Calculated volume per atom and minimum direct gap for a set of crystals of three elements

For each of 13 crystals of three elements, we calculated the volume per atom and minimum direct gap with HSE06, using VASP 6.6.1.

| crystal | structure | volume per atom (Å³) | minimum direct gap (eV) |
|---|---|---|---|
| Li3PO4 | I-42m | 9.595 | 8.6 |
| TaNO | P2_1/c | 10.604 | 3.4 |
| AlBiO3 | Cm | 11.939 | 3.9 |
| Si3Sn3N8 | C2 | 11.981 | 2.9 |
| LaLuO3 | Pnma | 14.662 | 6.4 |
| BaHfN2 | P4/nmm | 17.719 | 2.3 |
| ZrTeO | P4/nmm | 20.764 | 1.6 |
| Al3InP4 | Pmm2 | 21.619 | 2.2 |
| GaAlAs2 | P3m1 | 22.824 | 1.7 |
| Ca2AuAs | Heusler | 23.980 | 0.3 |
| GaInAs2 | P3m1 | 25.731 | 0.4 |
| K2PtCl6 | Fm-3m | 27.132 | 3.4 |
| Ba2HfSe4 | I4/mmm | 30.964 | 1.4 |

The largest volume per atom in the table, 30.964 Å³, is found for Ba2HfSe4. At the other end, Li3PO4 has the smallest volume per atom, 9.595 Å³. In this set, a larger minimum direct gap generally comes with a smaller volume per atom, although the relation is not strict. The rule does not hold for every pair. Although K2PtCl6 has the larger minimum direct gap (3.4 eV, compared with 1.6 eV for ZrTeO), its volume per atom of 27.132 Å³ is larger than the 20.764 Å³ of ZrTeO. Among the crystals that contain oxygen, 5 in number, the mean volume per atom is 13.513 Å³, against 22.744 Å³ among the others.